The Poisson's ratio, Young's modulus and minimum optical phonon frequency of crystals that contain selenium

The table below lists the Poisson's ratio, Young's modulus and minimum optical phonon frequency of 8 crystals that contain selenium, all calculated with vdW-DF-C09 in SIESTA.

| crystal | structure | Poisson's ratio | Young's modulus (GPa) | min. optical phonon at Γ (cm⁻¹) |
|---|---|---|---|---|
| CsKCdSe2 | P-4m2 | 0.383 | 19.28 | 53.36 |
| AlPSe4 | I-4 | 0.263 | 42.13 | 64.10 |
| In2SeS | P-6m2 | 0.292 | 43.83 | 23.17 |
| AlGaSe5 | I-4 | 0.188 | 58.05 | 83.95 |
| Li2Se | antifluorite | 0.171 | 59.83 | 283.36 |
| Zn2TeSe | P3m1 | 0.341 | 61.61 | 45.65 |
| PtSe2 | CdI2 type | 0.278 | 84.82 | 166.23 |
| Ge3Te2Se | P3m1 | 0.232 | 86.41 | 67.61 |

The minimum optical phonon frequency ranges from 23.17 cm⁻¹ for In2SeS to 283.36 cm⁻¹ for Li2Se. In general, the Poisson's ratio is lower where the minimum optical phonon frequency is higher, with some exceptions. Not every pair follows this rule. With 53.36 cm⁻¹ against 23.17 cm⁻¹, CsKCdSe2 has a higher minimum optical phonon frequency than In2SeS, but its Poisson's ratio is higher: 0.383 compared with 0.292.